# Crystals that contain zirconium compared by Grüneisen parameter and birefringence

Here 8 crystals that contain zirconium appear with their Grüneisen parameter and birefringence, each computed with PBEsol using VASP.

| crystal | structure | Grüneisen parameter at 300 K | birefringence, extraordinary less ordinary index |
|---|---|---|---|
| ZrO2 | I4_1/amd | 0.3 | -0.05 |
| ZrGeO4 | I4_1/a | 1.0 | -0.06 |
| ZrSO | P2_13 | 1.0 | 0.00 |
| ZrHfGe2O8 | I-4 | 1.0 | -0.06 |
| ZrCdO3 | R-3 | 1.3 | -0.11 |
| ZrCoAs | half-Heusler | 1.6 | 0.00 |
| Ba2ZrTiO6 | Fm-3m | 1.8 | 0.00 |
| ZrHf3O8 | I-42m | 2.4 | -0.11 |

The table reveals no clear link between the birefringence and the Grüneisen parameter. Of all entries, ZrHf3O8 reaches the largest Grüneisen parameter (2.4), while ZrO2 stays at the smallest (0.3).